Results for crystals that contain platinum: density of states near the Fermi level and formation energy

We computed the density of states near the Fermi level and formation energy of 19 crystals that contain platinum at the LDA level in Quantum ESPRESSO, and the table gathers the values. Unlike the calculated values, the mean atomic mass comes from the formula rather than from the calculations.

| crystal | structure | mean atomic mass (u) | DOS within 0.2 eV of the Fermi level (states/eV per atom) | formation energy (eV/atom) |
|---|---|---|---|---|
| ZnAl4Pt | I422 | 61.4 | 0.35 | −0.3960 |
| TaPt | P4/mmm | 188.0 | 0.55 | −0.6835 |
| Co2PdPtO4 | C2/m | 60.4 | 0.16 | −1.1671 |
| Mn3PtIrMo3 | Pm | 105.0 | 1.16 | −0.0909 |
| SrPtAs | P6_3/mmc | 119.2 | 0.68 | −1.0206 |
| Pt5Mo | Cm | 178.6 | 0.97 | −0.1633 |
| Cu3Pt2 | P-3m1 | 116.2 | 0.91 | 0.1697 |
| Hf3Pt | P6_3/mmc | 182.6 | 0.99 | −0.4197 |
| PtSb4 | Ccce | 136.4 | 0.57 | −0.0764 |
| Al6CoPt | P-6m2 | 52.0 | 0.35 | −0.4652 |
| PtWMo2 | P4/mmm | 142.7 | 0.80 | −0.0966 |
| Al3Pt | Pm-3n | 69.0 | 0.32 | −0.5350 |
| PdPt | P4/nmm | 150.8 | 1.87 | −0.0057 |
| Pt2Ge3 | P-3m1 | 121.6 | 0.47 | −0.2435 |
| NiPtSi | half-Heusler | 94.0 | 0.58 | −0.2263 |
| AuPt | R-3m | 196.0 | 0.59 | 0.0240 |
| GaPt | P2_13 | 132.4 | 0.20 | −0.6649 |
| Pd2Pt4Ge3 | Amm2 | 134.6 | 0.21 | −0.4515 |
| Pt9Re | P-6m2 | 194.2 | 1.48 | 0.0116 |

Crystals with a higher formation energy mostly show a higher density of states near the Fermi level too, although not every pair need follow this. Compare PtSb4 and Hf3Pt. PtSb4 has the higher formation energy, −0.0764 eV/atom against −0.4197 eV/atom, yet the density of states near the Fermi level of PtSb4, at 0.57 states/eV per atom, is lower than the 0.99 states/eV per atom of Hf3Pt.

A second exception is ZnAl4Pt, which has a higher formation energy than SrPtAs (−0.3960 eV/atom against −1.0206 eV/atom), yet its density of states near the Fermi level is lower than that of SrPtAs (0.35 states/eV per atom against 0.68 states/eV per atom). Of all the entries, PdPt reaches the highest density of states near the Fermi level (1.87 states/eV per atom), while Co2PdPtO4 has the lowest density of states near the Fermi level (0.16 states/eV per atom). Averaged over the 3 crystals that contain aluminium, the density of states near the Fermi level is 0.34 states/eV per atom. For the remaining crystals it is 0.76 states/eV per atom.